Here we give the Poisson's ratio, transverse speed of sound and volume per atom for 9 crystals that contain copper. These are calculated values, obtained with PET-OMat-S in UPET.

| crystal | Poisson's ratio | transverse speed of sound (km/s) | volume per atom (Å³) |
|---|---|---|---|
| CoCuAg (Imm2) | 0.362 | 2.0 | 13.6 |
| CuAgPdSn (Pmmm) | 0.372 | 1.8 | 16.7 |
| Co3Cu (P4/mmm) | 0.297 | 3.0 | 11.1 |
| Cu3Pb (Pmmn) | 0.384 | 1.3 | 16.1 |
| AlCuPt (Imm2) | 0.347 | 2.2 | 13.8 |
| Mn2NiCu (R3m) | 0.271 | 3.2 | 11.0 |
| Al2NiCu4Ag (R3m) | 0.389 | 2.0 | 13.0 |
| CoCu5Pt (Cm) | 0.348 | 2.2 | 12.4 |
| Co3Cu (R-3m) | 0.301 | 3.0 | 11.1 |

Sorting the table by transverse speed of sound shows the Poisson's ratio mostly decreasing as the transverse speed of sound increases. The trend has exceptions. Al2NiCu4Ag has a higher transverse speed of sound than CuAgPdSn (2.0 km/s against 1.8 km/s), yet its Poisson's ratio, 0.389, is higher than that of CuAgPdSn, 0.372.